## Crystals that contain arsenic: elastic constant C13, longitudinal speed of sound and Young's modulus

Below are 6 crystals that contain arsenic with their elastic constant C13, longitudinal speed of sound and Young's modulus. The values come from calculations with SevenNet-l3i5, run in SevenNet 0.13.0.

```
crystal          C13 (GPa)  longitudinal speed of sound (km/s)  Young's modulus (GPa)
LaTiAsO6 (P312)      86.49                                 6.4                 140.64
AlBAs2 (R3m)         48.52                                 5.3                  86.30
AlInAsP (P3m1)       36.48                                 5.1                  82.48
In3AsP2 (P3m1)       31.66                                 4.4                  74.42
In2SbAs (P3m1)       28.57                                 3.4                  42.02
MgSnAs2 (P3m1)       29.60                                 3.9                  38.74
```

The largest value of the elastic constant C13 is 86.49 GPa, for LaTiAsO6. The smallest is 28.57 GPa, for In2SbAs. Sorted by the longitudinal speed of sound, the crystals stand in the same order as sorted by the elastic constant C13. There is no exception.